**Lattice parameter a, elastic constant C44, Poisson's ratio and elastic constant C12 across crystals with the rock-salt structure that contain sulfur**

Each row is one of 7 crystals with the rock-salt structure that contain sulfur, with its lattice parameter a, elastic constant C44, Poisson's ratio and elastic constant C12 as calculated with SevenNet-0 in SevenNet.

```
crystal,a (Å),C44 (GPa),Poisson's ratio,C12 (GPa)
CoS,4.678,18,0.37,73
BaS,6.462,17,0.26,17
PbS,6.010,14,0.30,19
LaS,5.877,13,0.36,42
NiS,4.740,12,0.43,118
SmS,5.669,11,0.36,35
SnS,5.850,10,0.34,23
```

There's a trend here: go to a higher elastic constant C12 and the Poisson's ratio tends to be higher too. If we look down the Poisson's ratio column, NiS has the highest Poisson's ratio, 0.43, while BaS has the lowest Poisson's ratio, 0.26.